For 9 crystals of space group R32 that contain oxygen, the band gaps were calculated with TPSS using VASP. The values are given below. The crystal structures had been relaxed beforehand with PBEsol, a different method from the one used here. Unlike the other columns, the mean atomic mass is taken from the formula rather than from the calculations.

\begin{tabular}{lrr}
\hline
crystal & band gap (eV) & mean atomic mass (u) \\
\hline
KLiBi2O6 & 0.29 & 56 \\
ScBiO3 & 2.21 & 60 \\
KLiTa2O6 & 2.65 & 50 \\
ScInO3 & 3.03 & 42 \\
HfZnO3 & 3.46 & 58 \\
ScGaO3 & 4.08 & 33 \\
YScO3 & 4.61 & 36 \\
ScAlO3 & 4.63 & 24 \\
LaYAl2O6 & 4.76 & 38 \\
\hline
\end{tabular}

Where a crystal has a larger band gap than another, its mean atomic mass is in most cases lower. A counterexample is given by HfZnO3 and KLiTa2O6. Although HfZnO3 has the larger band gap (3.46 eV against 2.65 eV), a higher mean atomic mass is obtained for it (58 u against 50 u). Likewise, for LaYAl2O6 and ScGaO3 the band gap is larger for LaYAl2O6 (4.76 eV against 4.08 eV), while the mean atomic mass of LaYAl2O6 is higher (38 u against 33 u). Of all entries, LaYAl2O6 has the largest band gap, at 4.76 eV, while KLiBi2O6 has the smallest band gap, at 0.29 eV.